The following values of the band gap, ionisation energy and electron affinity refer to 17 films that contain gallium and were obtained from HSE06@PBE calculations performed with GPAW 26.7.0. The crystal structures had been relaxed with PBEsol before these calculations were performed.

| crystal | crystal structure | film | band gap (eV) | ionisation energy (eV) | electron affinity (eV) |
|---|---|---|---|---|---|
| Al2Ga3As5(010) | Cm | 4.0 Å | 2.36 | 5.8 | 3.416 |
| GaN(10-10) | wurtzite | 11.0 Å | 2.83 | 6.5 | 3.708 |
| AlGaInAs3(110) | C222_1 | 11.0 Å | 0.72 | 4.8 | 4.068 |
| Ga4Sb2AsP(010) | Cm | 6.2 Å | 0.58 | 5.2 | 4.595 |
| GaPO4(110) | C222_1 | 5.0 Å | 6.39 | 9.7 | 3.330 |
| Ga5As3P2(100) | Imm2 | 5.9 Å | 0.82 | 5.5 | 4.703 |
| GaAs(110) | zinc blende | 22.0 Å | 1.40 | 5.2 | 3.840 |
| Ga4InAs2P3(010) | Cm | 4.0 Å | 2.39 | 5.8 | 3.392 |
| NaLiGa2Te4(100) | I-4 | 13.5 Å | 2.27 | 5.8 | 3.518 |
| Al2GaInN4(010) | Cm | 8.1 Å | 2.62 | 6.3 | 3.700 |
| AlGa2P3(100) | Imm2 | 5.8 Å | 1.09 | 6.0 | 4.881 |
| Ga2Se3(0001) | P6_122 | 16.0 Å | 1.88 | 6.3 | 4.466 |
| Al2GaInO6(10-10) | P-3m1 | 8.2 Å | 3.32 | 7.3 | 4.007 |
| Ga3AlN4(010) | Cm | 7.9 Å | 3.22 | 6.7 | 3.437 |
| Al2GaIn2As5(010) | Cm | 4.1 Å | 2.32 | 5.7 | 3.384 |
| Al2GaInP4(11-20) | P3m1 | 5.9 Å | 1.84 | 6.1 | 4.247 |
| AlGaS3(100) | C2/m | 7.6 Å | 1.80 | 6.9 | 5.086 |

Of all entries, the electron affinity is largest for AlGaS3(100) and smallest for GaPO4(110), the values being 5.086 eV and 3.330 eV respectively. Taken as a whole, the data suggest that a larger electron affinity is usually accompanied by a smaller band gap. Al2GaInO6(10-10) and Al2GaIn2As5(010) illustrate that the relation is not strict: Al2GaInO6(10-10) has the larger electron affinity of the two (4.007 eV against 3.384 eV), yet the larger band gap (3.32 eV against 2.32 eV). A similar electron affinity does not imply a similar band gap: AlGaInAs3(110) and Al2GaInO6(10-10), at 4.068 eV and 4.007 eV, have band gap values of 0.72 eV and 3.32 eV.